Table of bulk modulus and formation energy for crystals that contain gallium

For 10 crystals that contain gallium, the table shows the bulk modulus and formation energy. These were obtained from PET-MAD-S 1.6 calculations in UPET.

```
crystal      structure  bulk modulus (GPa)  formation energy (eV/atom)
YSc8GaN10         P2/m              194.03                       -1.96
Ga2AsP             R3m               69.66                       -0.47
GaIn4Sb3N2        Imm2               66.32                       -0.02
Al2GaIn2As5         C2               62.53                       -0.48
Al3GaSb3P         Amm2               56.61                       -0.32
YGa6InN8         P-42m              167.12                       -0.64
GaIn6As7           R3m               56.33                       -0.38
Al2GaP3          I-4m2               79.50                       -0.66
GaInBiSb          P3m1               40.62                       -0.12
AlGa5Sb6            Cm               49.15                       -0.24
```

Crystals with a higher bulk modulus mostly have a lower formation energy. There are exceptions. GaIn4Sb3N2 does not fit the pattern when set beside GaIn6As7. Its bulk modulus is higher (66.32 GPa against 56.33 GPa). Its formation energy is higher (-0.02 eV/atom against -0.38 eV/atom). Among the crystals, 4 contain antimony. Their mean formation energy is -0.17 eV/atom, against -0.77 eV/atom for the rest.